# Calculated lattice parameter a, formation energy, effective electron mass and minimum direct gap of crystals of space group I-42m

The table below lists 6 crystals of space group I-42m with their lattice parameter a, formation energy, effective electron mass and minimum direct gap. All values were calculated with r2SCAN-L in VASP.

```
crystal     a (Å)  formation energy (eV/atom)  electron mass (mₑ)  minimum direct gap (eV)
Mg2InCuS4    5.60                       -1.10               0.233                     1.36
Ga2CdSiAs4   5.81                       -0.28               0.047                     0.56
Li3BiO4      4.59                       -1.63               0.517                     1.49
Mg2AlCuS4    5.46                       -1.26               0.262                     2.45
Li3PO4       4.30                       -2.48               0.622                     7.01
Mg2ScCuS4    5.53                       -1.43               1.043                     2.26
```

The largest minimum direct gap in the table belongs to Li3PO4 (7.01 eV). The smallest minimum direct gap belongs to Ga2CdSiAs4 (0.56 eV). If you compare pairs of crystals, the one with the larger minimum direct gap mostly has the smaller lattice parameter a. The tendency does not hold for Mg2AlCuS4 and Li3BiO4. The minimum direct gap of Mg2AlCuS4 is 2.45 eV and that of Li3BiO4 is 1.49 eV, but the lattice parameter a of Mg2AlCuS4 (5.46 Å) is larger than that of Li3BiO4 (4.59 Å).

These results say nothing about whether each crystal can be made. A few of them exist only on paper.